Listed below are 6 crystals that contain selenium with their minimum direct gaps, calculated in Elk at the LDA level. Before these calculations, all structures had been relaxed with PBE. The mean atomic mass follows from the chemical formula and is not a result of the calculations.

```
crystal            mean atomic mass (u)  minimum direct gap (eV)
Mg2Zn2SeS3 (P3m1)                    44                      1.5
MgSe (wurtzite)                      52                      2.3
YHSe (P-6m2)                         56                      1.7
CdSe (wurtzite)                      96                      0.3
MgHgTeSe (Pmm2)                     108                      0.2
PbSe (rock salt)                    143                      0.3
```

As a tendency, the crystals with the higher mean atomic masses have the smaller minimum direct gaps. MgSe and Mg2Zn2SeS3 depart from this tendency. The mean atomic mass of MgSe is higher (52 u against 44 u), but its minimum direct gap is larger (2.3 eV against 1.5 eV).